# Data set of mean nearest-neighbour distance, minimum direct gap and formation energy for crystals that contain titanium

The table below contains 6 crystals that contain titanium. For each of them it gives the mean nearest-neighbour distance, minimum direct gap and formation energy, which were calculated with SCAN using VASP 6.6.1.

| crystal | mean nearest-neighbour distance (Å) | minimum direct gap (eV) | formation energy (eV/atom) |
|---|---|---|---|
| LaTiAlPbO6 (F-43m) | 2.068 | 3.128 | -3.1470 |
| LaTiAlSnO6 (F-43m) | 2.064 | 2.421 | -3.0696 |
| Ba2TiSnO6 (Fm-3m) | 2.171 | 3.406 | -3.0159 |
| LaTiAlGeO6 (F-43m) | 2.044 | 2.943 | -2.9774 |
| BaTiAl2O6 (P4/mmm) | 1.978 | 1.026 | -2.9093 |
| TiPbBi2O6 (Pmm2) | 2.071 | 1.771 | -1.7503 |

As a general tendency, the minimum direct gap is smaller where the formation energy is higher. Ba2TiSnO6 and LaTiAlPbO6 go against this tendency. The formation energy of Ba2TiSnO6 (-3.0159 eV/atom) is higher than that of LaTiAlPbO6 (-3.1470 eV/atom), yet its minimum direct gap (3.406 eV) is larger than the minimum direct gap of LaTiAlPbO6 (3.128 eV).